# Table of minimum direct gap and lattice parameter a: crystals of space group P6_3mc that contain carbon

The table lists minimum direct gap and lattice parameter a for 9 crystals of space group P6_3mc that contain carbon, calculated with r2SCAN in VASP.

| crystal | minimum direct gap (eV) | a (Å) |
|---|---|---|
| AlInCO | 0.714 | 3.29 |
| SiPbC2 | 0.842 | 3.41 |
| NbTlC2 | 0.672 | 3.60 |
| HfC | 1.158 | 3.64 |
| CuCSN | 2.705 | 3.78 |
| AuCSN | 1.405 | 4.06 |
| LiCSN | 4.865 | 4.14 |
| AgCSN | 2.575 | 4.24 |
| CuTeCN | 1.550 | 4.30 |

Crystals with a larger lattice parameter a mostly have a larger minimum direct gap as well. Compare CuTeCN with CuCSN. With 4.30 Å, CuTeCN has the larger lattice parameter a (against 3.78 Å), yet its minimum direct gap of 1.550 eV is smaller than the 2.705 eV of CuCSN. Mean lattice parameter a: 4.10 Å for the 5 crystals that contain nitrogen, 3.49 Å for the rest. The largest lattice parameter a belongs to CuTeCN (4.30 Å), the smallest to AlInCO (3.29 Å). In the series CuCSN 3.78 Å, AgCSN 4.24 Å, AuCSN 4.06 Å, one element moves down its group, but the lattice parameter a neither rises nor falls all the way.